# A table of maximum atomic spin moment and volume per atom for crystals that contain manganese

The table below lists the maximum atomic spin moment and volume per atom of 14 crystals that contain manganese, all calculated with PBE+U in VASP 6.6.1.

| crystal | max. spin moment of an atom (μB) | volume per atom (Å³) |
|---|---|---|
| KNa3MnO4 (P-1) | 3.11 | 14.58 |
| NbMn2FeO6 (R3) | 4.59 | 11.59 |
| KMn4SbO7 (Cmc2_1) | 4.55 | 14.08 |
| CaMnF4 (I4/mcm) | 4.69 | 13.25 |
| Li3MnNi4O8 (C2/m) | 3.12 | 8.98 |
| Ca2MnNiO5 (Ima2) | 3.14 | 12.19 |
| Mn3NiSiO7 (P6_3) | 4.30 | 11.06 |
| MnTl4Fe3O8 (C2/m) | 4.27 | 14.91 |
| SrV3MnO10 (P-1) | 2.87 | 13.43 |
| NbMnGaO5 (C2/c) | 4.63 | 12.82 |
| ZrMn6O8 (R-3m) | 4.59 | 12.31 |
| K4Na2Mn2O7 (P2_1/c) | 2.87 | 17.67 |
| MnFeO2F2 (Pmc2_1) | 4.29 | 11.31 |
| Mn5AgF12 (Cmmm) | 4.68 | 13.96 |

No clear relation between volume per atom and maximum atomic spin moment appears in this table. Close in volume per atom (13.25 Å³ and 13.43 Å³), the crystals CaMnF4 and SrV3MnO10 are far apart in maximum atomic spin moment, at 4.69 μB and 2.87 μB.